Calculations with SevenNet-l3i5+D3(BJ), carried out in SevenNet 0.13.0, yielded the elastic constant C44, density and elastic constant C12 of the 16 crystals of space group R-3m shown in the table.

| crystal | C44 (GPa) | density (g/cm³) | C12 (GPa) |
|---|---|---|---|
| Zr3HfS8 | 9.6 | 4.40 | 34.4 |
| In2S3 | 9.7 | 4.89 | 48.5 |
| ScAuO2 | 16.2 | 8.18 | 79.9 |
| BiSbTeSe2 | 21.9 | 7.07 | 27.5 |
| NaSbSe2 | 22.8 | 5.05 | 28.1 |
| Bi2Te3 | 24.6 | 7.93 | 22.4 |
| Sr2NF | 31.7 | 4.62 | 31.8 |
| SrZn3O4 | 50.1 | 6.34 | 123.3 |
| LiAsO2 | 53.4 | 4.58 | 121.6 |
| Mg2AlGa3O8 | 67.4 | 4.74 | 125.9 |
| Sc4GaN5 | 101.1 | 4.88 | 136.6 |
| Sc4InN5 | 111.3 | 5.26 | 116.3 |
| Sc5Al3N8 | 117.5 | 4.31 | 147.2 |
| HfGe5N8 | 118.0 | 7.28 | 145.9 |
| Sc4AlN5 | 128.4 | 4.33 | 141.9 |
| YSc4N5 | 140.9 | 4.76 | 97.9 |

Crystals with a higher elastic constant C12 tend to have a higher elastic constant C44 as well. One departure is seen for Sc4GaN5, whose elastic constant C12 of 136.6 GPa is higher than the 97.9 GPa of YSc4N5, while its elastic constant C44 of 101.1 GPa is lower than the 140.9 GPa of YSc4N5. Likewise, Zr3HfS8 is found to have a higher elastic constant C12 than Bi2Te3, 34.4 GPa as opposed to 22.4 GPa, while its elastic constant C44 is nevertheless lower, with 9.6 GPa for Zr3HfS8 and 24.6 GPa for Bi2Te3. The elastic constant C12 decreases at every step of the series Sc4AlN5 141.9 GPa, Sc4GaN5 136.6 GPa, Sc4InN5 116.3 GPa, in which a single element moves down its group.